Using CP2K with LDA, the density and mean nearest-neighbour distance of 16 crystals that contain nitrogen were calculated, and they are listed in the following table.

\begin{tabular}{lrrr}
\hline
crystal & structure & density (g/cm³) & mean nearest-neighbour distance (Å) \\
\hline
Al2B3PN4 & Cm & 2.688 & 1.53 \\
GaB5P2N4 & Cm & 2.728 & 1.56 \\
MnBN2 & P-6m2 & 3.251 & 1.61 \\
GaB5P2N4 & P3m1 & 3.202 & 1.66 \\
P3N5 & Imm2 & 3.716 & 1.66 \\
ZnSiN2 & P3m1 & 4.939 & 1.77 \\
GaAl3N4 & Cm & 4.115 & 1.88 \\
Ge3N4 & Fd-3m & 6.753 & 1.90 \\
Al2GaInN4 & P-42m & 5.276 & 1.93 \\
ScAl2InN4 & P-42m & 4.591 & 1.95 \\
Ga3InN4 & Pm & 6.482 & 1.95 \\
ScAl2Ga2N5 & C2/m & 5.590 & 2.03 \\
Y2GaInN4 & Pm & 5.721 & 2.07 \\
Sc2AlInN4 & Pmmm & 5.619 & 2.13 \\
YSc2N3 & C2/m & 5.114 & 2.24 \\
Mg4SbBr2N & I-4m2 & 3.942 & 2.45 \\
\hline
\end{tabular}

The largest mean nearest-neighbour distance belongs to Mg4SbBr2N, at 2.45 Å, while Al2B3PN4 has the smallest, at 1.53 Å. Crystals with a larger mean nearest-neighbour distance mostly have a higher density as well.

Compared with Ge3N4, Mg4SbBr2N has a larger mean nearest-neighbour distance (2.45 Å against 1.90 Å) but a lower density (3.942 g/cm³ against 6.753 g/cm³), which runs against the trend. Although GaAl3N4 and Ge3N4 are close in mean nearest-neighbour distance (1.88 Å against 1.90 Å), their densities are clearly apart: 4.115 g/cm³ for GaAl3N4 and 6.753 g/cm³ for Ge3N4.